### A table of maximum atomic spin moment and gap between filled and empty levels for point defects in crystals that contain oxygen

The table below collects the maximum atomic spin moment and gap between filled and empty levels for 16 point defects in crystals that contain oxygen, computed with PBEsol in the unnamed plane-wave code.

```
crystal     crystal structure                                           defect  max. spin moment of an atom (μB)  gap between filled and empty levels (eV)
LiLa2FeO6                 R-3                       Rh-doped, cell of 40 atoms                               2.2                                     0.000
Ta2VO6               P4_2/mnm                       Sb-doped, cell of 36 atoms                               1.8                                     0.000
Zr3GeO8                 I-42m                        V-doped, cell of 24 atoms                               0.9                                     0.567
BaNi2As2O8                R-3                       Ge-doped, cell of 52 atoms                               1.5                                     0.063
MgO2                     Pa-3                       Bi-doped, cell of 48 atoms                               0.4                                     1.073
ZrSiO4                   Imm2  25% Sb, −1.5% biaxial strain in the (110) plane                               0.2                                     0.573
Zn2SiO4                 I-42d                     Zn vacancy, cell of 27 atoms                               0.2                                     0.000
VTlO3                    Pbcm                        H-doped, cell of 40 atoms                               0.5                                     0.507
CsAuO                  I4/mmm                                            25% F                               0.1                                     0.174
MgO                 rock salt                                         6.25% Nb                               1.6                                     0.294
ZrO2                   P2_1/c                       Ru-doped, cell of 24 atoms                               1.2                                     0.029
Ga4CdO7                  C2/c                       Ni-doped, cell of 24 atoms                               1.8                                     0.661
LaAlO3                   Imma                       Zn-doped, cell of 40 atoms                               0.1                                     0.000
InBiO3                    R3c                       Ti-doped, cell of 40 atoms                               0.5                                     0.000
LuVO4                  I4_1/a                       Sn-doped, cell of 24 atoms                               0.1                                     0.000
KAgO                   I4/mmm                       Co-doped, cell of 36 atoms                               1.6                                     0.475
```

Knowing the maximum atomic spin moment of one of these crystals wouldn't let us guess its gap between filled and empty levels with any confidence.